The following table summarizes calculated band gap, ionisation energy and electron affinity for 13 films with (100) faces that contain oxygen. The calculations employed PBE as implemented in CP2K 2026.2. Structural relaxation preceded the present calculations and was carried out with PBEsol.

```
crystal         crystal structure                    film  band gap (eV)  ionisation energy (eV)  electron affinity (eV)
TiO2(100)                    Pbcn                  11.3 Å          2.453                     7.7                    5.28
RuWO4(100)                P-42_1m                   4.8 Å          0.174                     5.1                    4.92
TaNO(100)                    C2/m                  12.4 Å          2.321                     6.9                    4.60
Bi2Se2O(100)               P4/nmm                   4.0 Å          1.080                     5.6                    4.54
LaTaSi2O8(100)              I-4m2                   6.9 Å          3.188                     7.3                    4.13
ZrTiO4(100)                  C2/m                  18.2 Å          3.298                     7.1                    3.79
ZrO2(100)                       –  10 Å, O at the surface          3.606                     7.4                    3.76
SrTiO3(100)                I4/mcm                   8.2 Å          2.488                     6.1                    3.64
HfTiO4(100)                Pmn2_1                   5.8 Å          4.110                     7.7                    3.58
LaYV2O8(100)                I-4m2                   3.6 Å          3.313                     6.8                    3.53
CaLi2GeO4(100)              I-42m                  10.3 Å          3.602                     7.0                    3.37
Li2ScInO4(100)              I-4m2                   4.2 Å          2.492                     5.4                    2.91
Mg5ZnO6(100)                 C2/m                  12.7 Å          3.325                     5.3                    1.93
```

Of all entries, TiO2(100) shows the largest electron affinity, 5.28 eV, whereas the electron affinity of Mg5ZnO6(100), 1.93 eV, is the smallest. In general, the electron affinity is smaller where the band gap is larger, although the relation is not strict. A counterexample is given by ZrO2(100) and Li2ScInO4(100). With a band gap of 3.606 eV, ZrO2(100) exceeds Li2ScInO4(100) (2.492 eV) in this respect, but its electron affinity, 3.76 eV, is larger than the 2.91 eV found for Li2ScInO4(100). The comparison of TiO2(100) with Li2ScInO4(100) is instructive: the band gap is practically equal (2.453 eV versus 2.492 eV), while the electron affinity differs clearly (5.28 eV versus 2.91 eV).